Calculations with SCAN in VASP were carried out for 18 crystals that contain strontium. The table lists the resulting minimum direct gaps. The geometries used were taken from prior relaxations with PBEsol. Unlike the other columns, the mean atomic mass came directly from the composition.

```
crystal,structure,minimum direct gap (eV),mean atomic mass (u)
SrHfO3,I4/mcm,4.7,62.8
SrHfO3,cubic perovskite,4.6,62.8
SrCaZrHfO6,F-43m,4.1,49.3
BaSrZrHfO6,F-43m,4.0,59.1
Sr2Nb2O7,Cmc2_1,3.2,43.0
SrSnO3,cubic perovskite,2.9,50.9
Ba2SrTi3O9,Pm,2.7,43.3
BaSrTi2O6,Pmm2,2.6,41.7
SrCaSn2O6,P4/mmm,2.3,46.1
SrLa2SnO6,P2_1/c,2.3,58.0
Sr2NbInO6,P4/mmm,2.1,47.9
SrZrCO,P3m1,1.9,51.7
Ba2SrSn3O9,Cmmm,1.9,57.5
Sr2HfPbO6,Pmm2,1.7,65.7
Sr2ZrPbO6,P4mm,1.6,57.0
NaSr2BrO6,Fm-3m,1.5,37.4
SrTiAl2O6,P4/mmm,1.0,28.5
Sr2Sn,Pnma,0.2,98.0
```

- The minimum direct gap did not follow the mean atomic mass in any evident way.
- The minimum direct gap was largest for SrHfO3 (I4/mcm) (4.7 eV) and smallest for Sr2Sn (0.2 eV).
- A mean minimum direct gap of 3.8 eV was found for the 5 crystals that contain hafnium, compared with 2.0 eV for the remainder.